Using FLEUR with PBEsol, we computed density of states near the Fermi level and Fermi velocity for 14 crystals that contain carbon. The values follow. The geometries come from an earlier r2SCAN relaxation.

<table>
<tr><th>crystal</th><th>structure</th><th>DOS within 0.2 eV of the Fermi level (states/eV per atom)</th><th>mean Fermi velocity (×10⁵ m/s)</th></tr>
<tr><td>TaC</td><td>WC type</td><td>0.831</td><td>3.7</td></tr>
<tr><td>TaNbSiC</td><td>R3m</td><td>0.669</td><td>4.8</td></tr>
<tr><td>HfTiC</td><td>R3m</td><td>0.597</td><td>3.2</td></tr>
<tr><td>VWC2</td><td>P-6m2</td><td>0.508</td><td>4.7</td></tr>
<tr><td>Nb2GaC</td><td>R-3m</td><td>0.449</td><td>4.8</td></tr>
<tr><td>Nb2CN</td><td>P4/mmm</td><td>0.448</td><td>7.7</td></tr>
<tr><td>TiVC2</td><td>R-3m</td><td>0.414</td><td>4.1</td></tr>
<tr><td>TaVC2</td><td>R-3m</td><td>0.413</td><td>4.9</td></tr>
<tr><td>HfMoCN</td><td>R3m</td><td>0.389</td><td>5.2</td></tr>
<tr><td>NbC</td><td>rock salt</td><td>0.368</td><td>8.0</td></tr>
<tr><td>HfTiCN</td><td>P4/mmm</td><td>0.289</td><td>6.8</td></tr>
<tr><td>SiC</td><td>WC type</td><td>0.280</td><td>10.9</td></tr>
<tr><td>ZrHfCN</td><td>R3m</td><td>0.247</td><td>8.4</td></tr>
<tr><td>WGeC2</td><td>P3m1</td><td>0.229</td><td>5.3</td></tr>
</table>

Where the Fermi velocity is higher, the density of states near the Fermi level is usually lower. This does not hold for Nb2CN and HfMoCN. Although Nb2CN has the higher Fermi velocity (7.7 ×10⁵ m/s against 5.2 ×10⁵ m/s), its density of states near the Fermi level of 0.448 states/eV per atom is higher than the 0.389 states/eV per atom of HfMoCN. Values of Fermi velocity run from 3.2 ×10⁵ m/s (HfTiC) up to 10.9 ×10⁵ m/s (SiC).